The mean nearest-neighbour distance and minimum direct gap given here for 16 crystals of three elements were obtained by calculation, with PBE+D3 as the method and VASP 6.6.1 as the code. Unlike the other columns, the mean atomic mass comes from the formula of each crystal rather than from the calculations.

| crystal | mean atomic mass (u) | mean nearest-neighbour distance (Å) | minimum direct gap (eV) |
|---|---|---|---|
| Mg3ZnO4 (Cmmm) | 25.29 | 2.1027 | 3.4 |
| AlB3N4 (P-6m2) | 14.43 | 1.5633 | 2.6 |
| GaAlN2 (P4/mmm) | 31.18 | 2.0761 | 2.2 |
| CsPbCl3 (cubic perovskite) | 89.29 | 3.0701 | 2.1 |
| GaAlP2 (P-4m2) | 39.66 | 2.3686 | 1.7 |
| MgSiN2 (R3m) | 20.10 | 1.7855 | 1.6 |
| AlBP2 (P3m1) | 24.93 | 2.0843 | 1.3 |
| Sn2SeS3 (Cm) | 68.76 | 2.6129 | 1.2 |
| Sr2ZnP2 (Ibam) | 60.51 | 2.7159 | 1.0 |
| GaBP2 (P3m1) | 35.62 | 2.0803 | 1.0 |
| Zn3CdTe4 (Amm2) | 102.37 | 2.6673 | 0.9 |
| Ga2AsP (R3m) | 61.34 | 2.4004 | 0.9 |
| ZnSiN2 (R3m) | 30.37 | 1.7829 | 0.7 |
| In4Se3S (P3m1) | 91.03 | 2.6354 | 0.4 |
| Sb2TeSe2 (R3m) | 105.81 | 2.9216 | 0.4 |
| MgGeN2 (P3m1) | 31.24 | 1.8830 | 0.2 |

The two properties tend to move together: where the mean nearest-neighbour distance is larger, the mean atomic mass is usually higher too. One exception is Mg3ZnO4 compared with MgGeN2. Although the mean nearest-neighbour distance of Mg3ZnO4 is larger, at 2.1027 Å against 1.8830 Å, its mean atomic mass of 25.29 u is lower than the 31.24 u of MgGeN2. With mean nearest-neighbour distance values of 2.7159 Å and 2.6673 Å, Sr2ZnP2 and Zn3CdTe4 are close in this respect, but their mean atomic mass values of 60.51 u and 102.37 u set them clearly apart. Looking at the mean nearest-neighbour distance column, CsPbCl3 stands at the top with 3.0701 Å, whereas AlB3N4, at 1.5633 Å, has the smallest mean nearest-neighbour distance of the table.